# Films that contain oxygen: surface energy and mean nearest-neighbour distance

What we had here were 10 films that contain oxygen, and for each of them we calculated the surface energy and mean nearest-neighbour distance with SevenNet-0, using SevenNet.

```
crystal        crystal structure    film  surface energy (J/m²)  mean nearest-neighbour distance (Å)
HfGeO4(001)               I4_1/a  10.4 Å                    0.9                                 1.85
SnO2(001)                   Pa-3   5.2 Å                    1.2                                 2.03
In2O3(010)                  Pbcn   8.3 Å                    1.1                                 2.13
ScAlO3(11-20)                R3c   7.6 Å                    1.4                                 1.90
BiAsO4(001)               I4_1/a   8.7 Å                    0.4                                 1.85
ZrHfO4(110)               I4_1/a   5.4 Å                    1.5                                 2.07
PaYO4(110)              I4_1/amd   7.5 Å                    1.1                                 2.18
ZrTiO4(010)                 P2/c  10.2 Å                    0.5                                 1.92
HfTiO4(100)               Pmn2_1   7.8 Å                    0.5                                 1.86
LiAlO2(001)             P4_12_12   6.3 Å                    1.5                                 1.75
```

Put side by side, surface energy and mean nearest-neighbour distance showed no clear relation for these crystals. Of all the crystals, PaYO4(110) had the largest mean nearest-neighbour distance, 2.18 Å, and LiAlO2(001) had the smallest mean nearest-neighbour distance, 1.75 Å.